Below are 7 films that contain arsenic. For each one, VASP 6.6.1 calculations at the PBE+D3 level give the minimum direct gap and ionisation energy shown. A separate r2SCAN relaxation fixed the crystal structures before this step.

```
crystal,crystal structure,film,minimum direct gap (eV),ionisation energy (eV)
GaB2As3(100),Imm2,7.2 Å,0.46,5.019
KAg2AsO4(100),I-42m,14.7 Å,0.52,5.240
In2AsP(001),P2_13,11.1 Å,0.55,4.909
AlGa2As3(010),Imm2,6.0 Å,0.75,5.229
AlIn2SbAs2(100),Imm2,8.7 Å,0.95,4.836
KHgAs(11-20),P6_3/mmc,4.5 Å,1.00,2.753
Al2GaSbAs2(100),I-4m2,8.4 Å,1.03,4.860
```

- Of all entries, Al2GaSbAs2(100) shows the largest minimum direct gap (1.03 eV) and GaB2As3(100) the smallest (0.46 eV).
- In general, a larger minimum direct gap goes with a lower ionisation energy in this table.
- KAg2AsO4(100) does not fit this tendency: its minimum direct gap is larger than that of GaB2As3(100) (0.52 eV against 0.46 eV), yet its ionisation energy is higher, 5.240 eV against 5.019 eV.
- Averaged over the 3 crystals that contain aluminium, the minimum direct gap comes to 0.91 eV. The other crystals give a mean of 0.63 eV.